Computed bulk modulus, density and Young's modulus of selected crystals that contain indium

The 8 crystals that contain indium in the following table were each treated with SevenNet-l3i5 in SevenNet, and the table shows the calculated bulk modulus, density and Young's modulus.

| crystal | structure | bulk modulus (GPa) | density (g/cm³) | Young's modulus (GPa) |
|---|---|---|---|---|
| InNi3 | I4/mmm | 152.06 | 9.29 | 131 |
| Nb6InPt | Pm-3 | 172.68 | 9.89 | 127 |
| In2SbP | R-3m | 59.36 | 6.34 | 48 |
| GaIn3As2N2 | R3m | 73.99 | 5.96 | 58 |
| AlIn3O6 | R3 | 164.28 | 6.49 | 188 |
| AlGa2InSb3As | Cm | 41.59 | 5.03 | 47 |
| GaInTeSe | P2/m | 33.29 | 6.00 | 44 |
| InCuO | C2/m | 60.09 | 6.30 | 30 |

As the bulk modulus becomes higher, the Young's modulus mostly becomes higher too, with some exceptions. The trend does not hold everywhere. Compare InCuO and AlGa2InSb3As, with a bulk modulus of 60.09 GPa and 41.59 GPa respectively. Although InCuO has the higher bulk modulus, its Young's modulus of 30 GPa is lower than the 47 GPa found for AlGa2InSb3As. Of the crystals in the table, 3 contain gallium. Their mean bulk modulus is 49.62 GPa, whereas that of the rest is 121.69 GPa.